This table contains 10 crystals with the zinc-blende structure. Their band gap and lattice parameter a were not taken from experiment but calculated with r2SCAN+D3(BJ) in VASP. No calculation is required for the mean atomic mass, which is fixed by the formula.

| crystal | mean atomic mass (u) | band gap (eV) | a (Å) |
|---|---|---|---|
| InN | 64.41 | 0.00 | 4.9890 |
| BP | 20.89 | 1.42 | 4.5134 |
| ZnTe | 96.49 | 1.89 | 6.0774 |
| AsTe | 101.26 | 0.00 | 6.5443 |
| BAs | 42.87 | 1.36 | 4.7667 |
| BN | 12.41 | 4.99 | 3.6049 |
| HgSe | 139.78 | 0.00 | 6.1586 |
| BSb | 66.28 | 0.85 | 5.2339 |
| CuSe | 71.26 | 0.00 | 5.4082 |
| HgF | 109.79 | 0.00 | 5.5530 |

The band gap and the mean atomic mass largely run in opposite directions: the higher the mean atomic mass, the smaller the band gap in most cases. An exception to this tendency is ZnTe: its mean atomic mass is higher than that of InN (96.49 u against 64.41 u), yet its band gap is larger (1.89 eV against 0.00 eV).

When one element is exchanged for the next heavier member of its group, as in BN 4.99 eV, BP 1.42 eV, BAs 1.36 eV, BSb 0.85 eV, the band gap drops each time. The 4 crystals that contain boron have a mean band gap of 2.16 eV, the remaining ones a mean of 0.32 eV.